Density of states near the Fermi level, formation energy and volume per atom of crystals that contain tungsten

The table lists density of states near the Fermi level, formation energy and volume per atom for 6 crystals that contain tungsten, calculated with PBEsol in VASP 6.6.1. These calculations do not show whether all of these crystals can be made. Some exist only on paper.

\begin{tabular}{lrrr}
\hline
crystal & DOS within 0.2 eV of the Fermi level (states/eV per atom) & formation energy (eV/atom) & volume per atom (Å³) \\
\hline
NbWSe4 (Cmmm) & 0.69 & -0.38 & 21.8 \\
PtRu2W (Heusler) & 1.03 & 0.20 & 14.5 \\
Ta2CrWP4 (P3m1) & 0.51 & -0.75 & 14.3 \\
TiNiCuW (P4mm) & 0.73 & 0.01 & 13.3 \\
Ti3VWC5 (R3m) & 0.32 & -0.69 & 9.7 \\
VWCN (Pmm2) & 0.14 & -0.72 & 9.4 \\
\hline
\end{tabular}

The density of states near the Fermi level of PtRu2W, 1.03 states/eV per atom, is the highest in the table. That of VWCN, 0.14 states/eV per atom, is the lowest. As a tendency, formation energy is higher in crystals whose density of states near the Fermi level is higher. Against the tendency: density of states near the Fermi level 0.51 states/eV per atom for Ta2CrWP4 and 0.32 states/eV per atom for Ti3VWC5, formation energy -0.75 eV/atom and -0.69 eV/atom. The formation energy of Ta2CrWP4 is thus lower despite its higher density of states near the Fermi level.